This table gives band gap, ionisation energy and electron affinity for 14 films with (100) faces. The values are not measured. They were calculated with PBEsol, using VASP. Before these calculations, the structures had been relaxed with PBE, which is a different method.

| crystal | crystal structure | film | band gap (eV) | ionisation energy (eV) | electron affinity (eV) |
|---|---|---|---|---|---|
| Al3B2P5(100) | Imm2 | 3.6 Å | 1.40 | 5.7 | 4.3 |
| B2Te5(100) | I4/m | 16.0 Å | 0.60 | 5.0 | 4.4 |
| HfO2(100) | P4_2/nmc | 10.8 Å | 3.81 | 6.0 | 2.1 |
| Cd3Te2S(100) | I-4m2 | 6.8 Å | 1.15 | 5.3 | 4.2 |
| Al2O3(100) | C2/m | 11.6 Å | 4.17 | 7.0 | 2.8 |
| AlGa2SbAs2(100) | I-4m2 | 8.4 Å | 0.75 | 4.8 | 4.1 |
| LiBeAs(100) | P4/nmm | 7.5 Å | 1.26 | 4.2 | 2.9 |
| Pb3TeSe2(100) | Immm | 12.8 Å | 0.97 | 4.6 | 3.7 |
| KClO3(100) | Pnma | 6.9 Å | 5.65 | 6.6 | 0.9 |
| HfTiO4(100) | Pmn2_1 | 7.8 Å | 3.84 | 7.4 | 3.6 |
| Na5I2Cl3(100) | C2/m | 18.4 Å | 3.45 | 6.6 | 3.1 |
| ZnCd2Se3(100) | I-4m2 | 8.5 Å | 1.36 | 5.7 | 4.3 |
| TiSiO4(100) | Cmmm | 9.4 Å | 0.59 | 7.5 | 6.9 |
| LiSiNO(100) | Pca2_1 | 7.9 Å | 3.47 | 6.0 | 2.6 |

As a rule of thumb for this table, the larger the band gap, the smaller the electron affinity. Not every pair of crystals follows it. Compare Al3B2P5(100) and Pb3TeSe2(100). Al3B2P5(100) has the larger band gap, 1.40 eV against 0.97 eV. Its electron affinity, however, is larger: 4.3 eV against 3.7 eV.

A further exception is ZnCd2Se3(100) compared with AlGa2SbAs2(100). The band gap of ZnCd2Se3(100) is larger (1.36 eV versus 0.75 eV), while its electron affinity is larger (4.3 eV versus 4.1 eV). B2Te5(100) and TiSiO4(100) have nearly the same band gap (0.60 eV and 0.59 eV), but clearly different electron affinities (4.4 eV and 6.9 eV). Among these crystals, the band gap ranges from 0.59 eV for TiSiO4(100) to 5.65 eV for KClO3(100).